The table lists 7 crystals of space group P4mm that contain gold with their formation energy and lattice parameter a. All values were calculated with LDA in SIESTA.

```
crystal     formation energy (eV/atom)   a (Å)
Au3PtIr2                         0.081  2.7659
Zn3Ag3Au2                       −0.136  3.9386
Na2Au2TeSe                      −0.434  4.2869
Ag2Au3Pt                         0.007  2.8328
Ag3Au2Pd3                       −0.082  3.9467
AgAu3PtIr                        0.117  2.7791
Cu3Ag3Au2                        0.003  3.9402
```

Of all crystals in the table, Na2Au2TeSe has the largest lattice parameter a and Au3PtIr2 the smallest. As a tendency, the formation energy is lower in crystals whose lattice parameter a is larger. An exception to the trend: Ag3Au2Pd3 has a larger lattice parameter a than Zn3Ag3Au2 (3.9467 Å against 3.9386 Å), but a higher formation energy (−0.082 eV/atom against −0.136 eV/atom). The mean lattice parameter a is 2.7926 Å for the 3 crystals that contain platinum, and 4.0281 Å for the others.